**Crystals of space group P3m1 and their formation energy, volume per atom and minimum optical phonon frequency**

We calculate the formation energy, volume per atom and minimum optical phonon frequency of 9 crystals of space group P3m1 with PBEsol in GPAW, and the following table reports the results.

```
crystal    formation energy (eV/atom)  volume per atom (Å³)  min. optical phonon at Γ (cm⁻¹)
YAlO3                         -3.0698                  11.8                           140.38
TaMoN2                        -0.5552                  12.3                            92.29
Al2CuRh                       -0.2011                  14.0                            90.66
VGe2B                          0.3109                  14.8                           144.63
CsRbSnF6                      -2.7733                  18.0                            47.32
Si5Sn                          0.0978                  22.2                            64.14
Zn4Te2SeS                     -0.5199                  24.2                            34.38
Al2SbP                        -0.2675                  24.5                            63.87
Ge2SnTe3                      -0.1537                  27.7                            54.17
```

Among these crystals, Ge2SnTe3 has the largest volume per atom, 27.7 Å³, and YAlO3 the smallest, 11.8 Å³. A larger volume per atom tends to go with a lower minimum optical phonon frequency in this table. Compare VGe2B with TaMoN2. The volume per atom of VGe2B is larger (14.8 Å³ against 12.3 Å³), while its minimum optical phonon frequency is higher (144.63 cm⁻¹ against 92.29 cm⁻¹). Al2SbP and CsRbSnF6 form a further exception. Al2SbP has the larger volume per atom (24.5 Å³ against 18.0 Å³), but its minimum optical phonon frequency of 63.87 cm⁻¹ is higher than the 47.32 cm⁻¹ of CsRbSnF6. If we separate the 3 crystals that contain tin from the rest, their mean volume per atom is 22.6 Å³, against 16.9 Å³ for the remainder.